## Table of densities of states near the Fermi level for crystals that contain germanium

Using GPAW 26.7.0, the densities of states near the Fermi level of the 10 crystals that contain germanium collected in this table were computed with LDA. All crystal structures were relaxed beforehand with PBEsol. The column of mean atomic masses is derived from the formulas rather than computed.

```
crystal     structure  DOS within 0.2 eV of the Fermi level (states/eV per atom)  mean atomic mass (u)
Co3GeSnS2        R-3m                                                      0.660                 61.75
LaGaPt2Ge        Pmm2                                                      0.548                134.28
NiRuSiGe           Pm                                                      0.386                 65.12
Ta2MoSi5Ge         Cm                                                      0.240                 74.55
PdPtGe2        Pmn2_1                                                      0.256                111.69
W3Si4Ge2         Fmm2                                                      0.132                 89.90
Si2Ge5C          P3m1                                                      0.079                 53.92
Pt2SiGe        Pmn2_1                                                      0.229                122.72
CoNiSiGe       Pmc2_1                                                      0.339                 54.59
TaWSi2Ge2        Amm2                                                      0.261                 94.37
```

Comparing the density of states near the Fermi level with the mean atomic mass across the table reveals no systematic trend. Across the table, the density of states near the Fermi level ranges from 0.079 states/eV per atom for Si2Ge5C to 0.660 states/eV per atom for Co3GeSnS2. Averaged over the 7 entries that contain silicon, the density of states near the Fermi level is 0.238 states/eV per atom, whereas the remaining crystals average 0.488 states/eV per atom. From calculations of this kind alone, it is not clear that all of these crystals can be made, and some exist only on paper.